### Bulk modulus, shear modulus and Debye temperature of crystals of two elements

The table below lists the bulk modulus, shear modulus and Debye temperature of 15 crystals of two elements, which I calculated with PBE+D3(BJ) in GPAW. The mean atomic mass was derived from the formula rather than from the runs.

```
crystal    structure  bulk modulus (GPa)  mean atomic mass (u)  shear modulus (GPa)  elastic Debye temperature (K)
CuH         wurtzite              127.00                  32.3                 35.2                            383
ZnO         P4_2/mnm              125.81                  40.7                 31.9                            353
HfS2            Pa-3              113.63                  80.9                 40.6                            303
TiS2            Pa-3              112.30                  37.3                 38.2                            423
ZnSe     zinc blende               64.41                  72.2                 27.6                            269
InAs     zinc blende               55.10                  94.9                 25.3                            233
LaPb3     Cu3Au type               53.80                 190.1                 25.6                            166
CuBr        wurtzite               50.88                  71.7                 10.0                            164
InTe       NiAs type               45.57                 121.2                 22.9                            197
NaZn3     Cu3Au type               45.20                  54.8                 18.9                            243
SnS2           Fd-3m               42.84                  60.9                 28.5                            295
CdTe        wurtzite               40.37                 120.0                 12.5                            151
BaCl2           Pnma               32.69                  69.4                 12.6                            194
SeS               C2               21.87                  55.5                 13.5                            214
HfS2           I-42d               17.34                  80.9                  8.8                            147
```

HfS2 (Pa-3) had the highest shear modulus in the table (40.6 GPa), and HfS2 (I-42d) had the lowest shear modulus (8.8 GPa). Crystals with a higher shear modulus mostly had a higher Debye temperature as well. This did not hold for LaPb3 compared with NaZn3. With a higher shear modulus of 25.6 GPa against 18.9 GPa, LaPb3 still had a lower Debye temperature, 166 K against 243 K.